**Computed density of states near the Fermi level and density across crystals that contain silver**

We report the density of states near the Fermi level and density of 7 crystals that contain silver. The values were obtained from PBE+D3(BJ) calculations in GPAW.

| crystal | DOS within 0.2 eV of the Fermi level (states/eV per atom) | density (g/cm³) |
|---|---|---|
| AgGaS2 (P-6m2) | 0.37 | 4.380 |
| Ti3AgSe6 (P-3m1) | 0.45 | 6.008 |
| Cd2AgAu (Heusler) | 0.25 | 11.966 |
| In3Ag7 (P3m1) | 0.33 | 9.574 |
| AgSbI2Cl2 (P3m1) | 0.51 | 5.319 |
| AgF2 (P2_1/c) | 0.52 | 5.263 |
| ZnAg (R-3m) | 0.29 | 9.291 |

Of all crystals listed, Cd2AgAu has the highest density (11.966 g/cm³), while AgGaS2 has the lowest density (4.380 g/cm³). There is a tendency for the density to be lower where the density of states near the Fermi level is higher. AgSbI2Cl2 and AgGaS2 run against this tendency. AgSbI2Cl2 has the higher density of states near the Fermi level of the two (0.51 states/eV per atom against 0.37 states/eV per atom), yet its density is higher (5.319 g/cm³ against 4.380 g/cm³).